## Values of volume per atom, elastic constant C12 and maximum zone-centre phonon frequency without LO shift across crystals that contain titanium

What follows are 15 crystals that contain titanium with their volume per atom, elastic constant C12 and maximum zone-centre phonon frequency without LO shift. Every value comes from our own LDA calculations in CP2K.

| crystal | volume per atom (Å³) | C12 (GPa) | max. phonon at Γ, no LO shift (cm⁻¹) |
|---|---|---|---|
| TiSnSe4 (P3m1) | 22.8 | 32 | 275.14 |
| TiSnSe4 (P-3m1) | 22.5 | 32 | 276.60 |
| TiAs (rock salt) | 16.4 | 39 | 287.56 |
| TiCoAs (half-Heusler) | 13.8 | 129 | 300.11 |
| Cs4TiSe4 (P-43m) | 37.6 | 10 | 340.10 |
| Rb4TiSe4 (P-43m) | 33.4 | 11 | 340.75 |
| TiSn3S8 (R-3m) | 21.4 | 26 | 341.85 |
| Ti2Se3S (P3m1) | 19.4 | 32 | 368.21 |
| ZrTiPTe2 (R3m) | 22.2 | 39 | 375.88 |
| TiMoSeS3 (P3m1) | 18.0 | 68 | 450.96 |
| TiC (rock salt) | 9.6 | 138 | 553.76 |
| Ti2CO (R-3m) | 9.5 | 160 | 713.01 |
| YTiO3 (cubic perovskite) | 11.0 | 128 | 748.57 |
| TiSiC2 (P-4m2) | 11.3 | 72 | 780.21 |
| TiSiO4 (F-43m) | 20.1 | 110 | 1086.96 |

On the whole, the volume per atom goes down as the elastic constant C12 goes up. Expect some exceptions. For TiSiO4 and TiAs the rule breaks down. The elastic constant C12 is 110 GPa for TiSiO4 and 39 GPa for TiAs, while the volume per atom is 20.1 Å³ for TiSiO4 and 16.4 Å³ for TiAs, so the volume per atom of TiSiO4 is larger. No crystal in the table has an elastic constant C12 above that of Ti2CO (160 GPa) or below that of Cs4TiSe4 (10 GPa).